Band gap, density and mean nearest-neighbour distance across crystals of space group Fm-3m that contain germanium

Unnamed-code calculations at the PBEsol level gave the band gap, density and mean nearest-neighbour distance of the 7 crystals of space group Fm-3m that contain germanium listed here. The mean atomic mass is not a calculated result but follows from the formula.

```
crystal     band gap (eV)  density (g/cm³)  mean nearest-neighbour distance (Å)  mean atomic mass (u)
Cs2GePbCl6            1.2              4.0                                2.868                  75.8
Cu7Ge                 0.0              9.1                                2.551                  64.7
Ti6Ni16Ge7            0.0              8.1                                2.376                  59.8
Sr2ZrGeO6             4.3              5.8                                2.092                  43.5
LiOsGe2O6             0.0              6.7                                2.031                  43.8
Sr2SiGeO6             1.4              6.0                                1.988                  37.2
GeF3                  3.5              3.3                                1.867                  32.4
```

As a rule, a larger band gap goes with a lower density in this table. One exception: Sr2ZrGeO6 has a larger band gap than Cs2GePbCl6 (4.3 eV against 1.2 eV), while its density is higher (5.8 g/cm³ against 4.0 g/cm³). Some of these crystals exist only on paper, and calculations of this kind cannot show whether all of them can be made.